The table lists isotopically pure lattice thermal conductivity at 300 K and band gap for 7 crystals that contain aluminium, calculated with r2SCAN in the unnamed plane-wave code.

```
crystal	structure	lattice thermal conductivity at 300 K, single isotopes (W/(m K))	band gap (eV)
AlIn2Sb3	Imm2	13.72	0.6
Al2O3	Cmc2_1	32.93	5.0
LiAlO2	P4_12_12	19.14	5.5
Al2O3	R-3c	36.01	7.1
Al2O3	C2/m	38.10	5.6
NaAlO2	P4_12_12	5.08	4.4
AlIn2As3	Imm2	18.62	0.8
```

Al2O3 (R-3c) has the largest band gap (7.1 eV), AlIn2Sb3 the smallest (0.6 eV). As a rule, though not without exceptions, a crystal with a larger band gap also has a higher isotopically pure lattice thermal conductivity at 300 K. The comparison between LiAlO2 and Al2O3 (Cmc2_1) breaks the pattern. The band gap is 5.5 eV for LiAlO2 and 5.0 eV for Al2O3 (Cmc2_1), but the isotopically pure lattice thermal conductivity at 300 K of LiAlO2, 19.14 W/(m K), is lower than the 32.93 W/(m K) found for Al2O3 (Cmc2_1).